Computed density and lattice parameter a across crystals of space group P-6m2 that contain iodine

The table lists the density and lattice parameter a of 16 crystals of space group P-6m2 that contain iodine, calculated with PBE+D3(BJ) in GPAW. The mean atomic mass requires no calculation beyond the formula itself.

| crystal | density (g/cm³) | mean atomic mass (u) | a (Å) |
|---|---|---|---|
| Cu2PI | 5.3 | 71.24 | 4.0632 |
| TaFeP2I2 | 7.4 | 92.09 | 3.4469 |
| BiSbAs2I2 | 6.1 | 122.40 | 4.4329 |
| NbBi2SbI2 | 8.6 | 147.74 | 3.6207 |
| SbAs2PI2 | 6.3 | 92.73 | 3.6365 |
| VInP2I2 | 5.3 | 80.25 | 3.7684 |
| VSbAs2I2 | 5.9 | 96.06 | 3.7847 |
| MoPI | 7.1 | 84.61 | 3.3610 |
| TaBi2SbI2 | 9.5 | 162.41 | 3.5902 |
| WPI | 9.6 | 113.90 | 3.3416 |
| VBi2SbI2 | 8.2 | 140.74 | 3.7066 |
| WMoP2I2 | 8.3 | 99.26 | 3.3607 |
| TaAsI | 9.4 | 127.59 | 3.5459 |
| TaSbP2I2 | 6.4 | 103.08 | 3.8232 |
| WMoI2N2 | 9.7 | 93.60 | 3.1376 |
| VSbP2I2 | 5.4 | 81.41 | 3.7063 |

Of all entries, BiSbAs2I2 has the largest lattice parameter a, 4.4329 Å, and WMoI2N2 the smallest, 3.1376 Å. The lattice parameter a generally runs against the density: a higher density mostly comes with a smaller lattice parameter a. NbBi2SbI2 has a higher density than MoPI (8.6 g/cm³ against 7.1 g/cm³), yet its lattice parameter a is larger: 3.6207 Å against 3.3610 Å. Whether each of these crystals can be made is not shown by calculations of this kind. Some of them exist only on paper.